### Net spin moment per atom, basal-plane product of resistivity and mean free path and c-axis Drude plasma energy: results for crystals of three elements

Below are 6 crystals of three elements with their net spin moment per atom, basal-plane product of resistivity and mean free path and c-axis Drude plasma energy. We computed them with PBEsol, using VASP 6.6.1. The mean atomic mass was not computed. It is taken from each formula.

```json
[
  {"crystal": "NaTiSe2", "structure": "R-3m", "net moment per atom (μB)": 0.1, "basal-plane product of resistivity and mean free path (×10⁻¹⁶ Ω m²)": 15.3, "c-axis Drude plasma energy (eV)": 0.95, "mean atomic mass (u)": 57},
  {"crystal": "LiFePt2", "structure": "P4/mmm", "net moment per atom (μB)": 1.0, "basal-plane product of resistivity and mean free path (×10⁻¹⁶ Ω m²)": 8.8, "c-axis Drude plasma energy (eV)": 6.23, "mean atomic mass (u)": 113},
  {"crystal": "MnNiPt", "structure": "P3m1", "net moment per atom (μB)": 1.5, "basal-plane product of resistivity and mean free path (×10⁻¹⁶ Ω m²)": 5.8, "c-axis Drude plasma energy (eV)": 4.94, "mean atomic mass (u)": 103},
  {"crystal": "Co2NiIr", "structure": "P3m1", "net moment per atom (μB)": 1.0, "basal-plane product of resistivity and mean free path (×10⁻¹⁶ Ω m²)": 5.8, "c-axis Drude plasma energy (eV)": 3.81, "mean atomic mass (u)": 92},
  {"crystal": "CoNi2Cu", "structure": "P-6m2", "net moment per atom (μB)": 0.7, "basal-plane product of resistivity and mean free path (×10⁻¹⁶ Ω m²)": 5.5, "c-axis Drude plasma energy (eV)": 6.02, "mean atomic mass (u)": 60},
  {"crystal": "CoNiPd", "structure": "P3m1", "net moment per atom (μB)": 0.9, "basal-plane product of resistivity and mean free path (×10⁻¹⁶ Ω m²)": 5.0, "c-axis Drude plasma energy (eV)": 5.56, "mean atomic mass (u)": 75}
]
```

Where the net spin moment per atom is larger, the mean atomic mass is usually higher too. MnNiPt is an exception. Its net spin moment per atom is larger than that of LiFePt2 (1.5 μB against 1.0 μB), but its mean atomic mass is lower (103 u against 113 u).